The table covers 6 crystals that contain phosphorus. Its columns give the formation energy and mean nearest-neighbour distance, computed with PBEsol in VASP 6.6.1. One column is different: the mean atomic mass is taken from the formula, not from the calculations.

```
crystal        structure  formation energy (eV/atom)  mean atomic mass (u)  mean nearest-neighbour distance (Å)
InB3P2N2            Amm2                       0.076                 29.65                                1.693
AlSbP2              P3m1                      -0.028                 52.67                                2.431
B6As2PN3              Cm                      -0.187                 23.97                                1.692
Al3Ga2In3P3N5         Cm                      -0.341                 45.49                                2.060
TaWMo2P4            Pmm2                      -0.748                 85.07                                2.453
ZrP2                Pnma                      -1.094                 51.06                                2.579
```

Crystals with a larger mean nearest-neighbour distance tend to have a higher mean atomic mass as well. The rule is not strict. ZrP2 is an exception. Its mean nearest-neighbour distance is larger than that of AlSbP2 (2.579 Å against 2.431 Å). Yet its mean atomic mass is lower: 51.06 u against 52.67 u.